# Computed distance to the site's neighbours and change in volume per atom for point defects in crystals that contain tin

Using PBE+D3 in CP2K 2026.2, we calculated the distance to the site's neighbours and change in volume per atom of 20 point defects in crystals that contain tin, and the results are listed below.

```
crystal	crystal structure	defect	mean distance to neighbours (Å)	change in volume (%)
SiGe4Sn	P3m1	Al-doped, cell of 24 atoms	2.50	0.291
Sn2TeSeS2	P3m1	Sb-doped, −0.75% biaxial strain in the (0001) plane, cell of 24 atoms	2.88	2.917
KSnO3	P4mm	25% Pb	2.14	2.056
Si5SnC6	Cm	B-doped, cell of 24 atoms	1.99	1.662
SiSn	R3m	4.76% Al	2.66	0.313
CdSn5O6	Pmm2	Bi-doped, cell of 24 atoms	2.28	-1.055
ZnSnTe2	R3m	Hg-doped, cell of 28 atoms	2.82	1.286
Sn2TeS3	R-3m	Cl-doped, cell of 24 atoms	2.87	-1.557
Cu5Sn2Te7	C2	20% In	2.85	7.663
AuSn4	Ccce	25% Ag	2.94	0.354
Si4Ge3Sn2C3	P3m1	Bi-doped, cell of 36 atoms	2.45	1.449
Sn4Se5S3	Cm	25% Bi	2.86	1.924
Si3Ge4Sn2C	Imm2	25% Bi	2.71	8.050
Sn2SeS3	C2/m	8.33% As	2.76	0.708
Sn4Te3Se2S3	Pm	Br-doped, cell of 24 atoms	2.99	1.616
K2SnAs2S6	P-3	16.7% Cl	2.85	5.589
Ge2SnN4	Imma	Si-doped, cell of 28 atoms	2.12	7.701
Li2ZnSnO4	C2/m	25% Mg	2.16	4.959
SnO	P4/nmm	25% N, +1.6% biaxial strain in the (001) plane	2.20	-1.955
Sn2TeSe2S	P3m1	Bi-doped, −1% biaxial strain in the (0001) plane, cell of 24 atoms	3.15	0.120
```

For these crystals, distance to the site's neighbours and change in volume per atom do not follow each other in any clear way.